### Calculated ionisation energy, mean nearest-neighbour distance, band gap and electron affinity for single layers

The numbers below are calculated, not measured: ionisation energy, mean nearest-neighbour distance, band gap and electron affinity for 6 single layers, obtained with r2SCAN+rVV10 in the unnamed code.

```
crystal     ionisation energy (eV)  mean nearest-neighbour distance (Å)  band gap (eV)  electron affinity (eV)
SnTe                           4.2                               2.8948            0.9                     3.3
Li3Ga2FeS6                     6.8                               2.3261            1.0                     5.9
BAs                            5.1                               1.9419            1.0                     4.1
SiSbTe3                        5.1                               2.5908            1.3                     3.8
HfS2                           6.7                               2.5429            1.6                     5.1
AlBr3                          7.4                               2.5007            4.7                     2.7
```

The band gap ranges from 0.9 eV for SnTe up to 4.7 eV for AlBr3. There is a general tendency for the ionisation energy to be higher when the band gap is larger, but it is a tendency, not a strict rule. SiSbTe3 and Li3Ga2FeS6 go against the trend. The band gap is larger for SiSbTe3 (1.3 eV versus 1.0 eV), but the ionisation energy of SiSbTe3 (5.1 eV) is lower than that of Li3Ga2FeS6 (6.8 eV).